The following 10 crystals of space group P3m1 were calculated with LDA in VASP 6.6.1, and the table gives their density of states near the Fermi level and density.

| crystal | DOS within 0.2 eV of the Fermi level (states/eV per atom) | density (g/cm³) |
|---|---|---|
| MnFeNi | 1.246 | 9.5 |
| VWN2 | 0.803 | 10.0 |
| ZrTaCN | 0.697 | 10.7 |
| ZrMoTeS3 | 0.623 | 5.7 |
| Pt2TeSe2S | 0.535 | 9.8 |
| TaMoSeS3 | 0.432 | 6.8 |
| TaWSe2S2 | 0.429 | 8.6 |
| ZrNb2CN2 | 0.413 | 7.9 |
| NiPdRuSi6 | 0.255 | 5.6 |
| Al3NiPd | 0.245 | 5.7 |

Crystals with a higher density of states near the Fermi level tend to have a higher density as well, though not in every case. A counterexample is ZrMoTeS3 against TaWSe2S2: its density of states near the Fermi level is higher (0.623 states/eV per atom against 0.429 states/eV per atom), but its density of 5.7 g/cm³ is lower than the 8.6 g/cm³ of TaWSe2S2. The highest density of states near the Fermi level in the table belongs to MnFeNi (1.246 states/eV per atom), the lowest to Al3NiPd (0.245 states/eV per atom).

LDA usually gives volumes slightly smaller than measured, and hence densities slightly too high.